# The distance to the site's neighbours and substitution energy of point defects in crystals that contain arsenic

The table lists the distance to the site's neighbours and substitution energy of 20 point defects in crystals that contain arsenic, all calculated with PET-OMat-S in UPET.

```
crystal,crystal structure,defect,mean distance to neighbours (Å),substitution energy (eV)
In3Sb2As,Imm2,"Te-doped, cell of 30 atoms",2.975,-0.234
GaIn4As5,R3m,"Te-doped, cell of 40 atoms",2.859,-0.201
Al4As3P,P-43m,"Pb-doped, cell of 32 atoms",2.718,1.877
Al3InAs2P2,Pm,"Sn-doped, +2.4% biaxial strain in the (001) plane, cell of 32 atoms",2.671,1.865
AlIn2Sb2As,P3m1,"S-doped, cell of 24 atoms",2.657,-0.778
GaAlAs2,P3m1,"Sn-doped, cell of 36 atoms",2.629,1.282
Al2In3AsP4,Cm,"Hg-doped, cell of 30 atoms",2.588,1.151
Al3AsP2,Imm2,"Cd-doped, cell of 30 atoms",2.585,1.538
In4AsN3,P-43m,"P-doped, cell of 32 atoms",2.565,-0.688
AlGa2As3,Cm,"Mg-doped, cell of 24 atoms",2.561,0.547
CdGeAs2,I-42d,"Al-doped, cell of 40 atoms",2.472,-0.758
AlGa4As5,R3m,"Zn-doped, cell of 30 atoms",2.471,0.486
In6AsP5,C222,"Ga-doped, cell of 24 atoms",2.453,-0.217
Ga3SbAs2,P3m1,"Ge-doped, cell of 24 atoms",2.449,0.280
Ga5As4P,Cm,"Ge-doped, cell of 50 atoms",2.428,0.921
AlGaIn2As4,I-4,"Si-doped, cell of 32 atoms",2.426,1.105
Al2Ga4As3P3,P3m1,"Si-doped, cell of 36 atoms",2.417,1.609
Al2Ga2InAs5,Imm2,"Fe-doped, cell of 30 atoms",2.416,1.765
KMn2As2,I4/mmm,"Co-doped, cell of 25 atoms",2.347,-0.195
Ga4AsN3,P-43m,"Al-doped, cell of 32 atoms",2.052,-1.315
```

At the top of the range in distance to the site's neighbours stands Te-doped In3Sb2As with 2.975 Å. At the bottom stands Al-doped Ga4AsN3 with 2.052 Å. In this set, the substitution energy does not follow the distance to the site's neighbours in any recognizable way. With almost equal distance to the site's neighbours (2.588 Å for Hg-doped Al2In3AsP4, 2.565 Å for P-doped In4AsN3), the two crystals still reach quite different values of substitution energy, 1.151 eV and -0.688 eV. All defects here are neutral. Their energies assume that atoms are exchanged with the pure elements.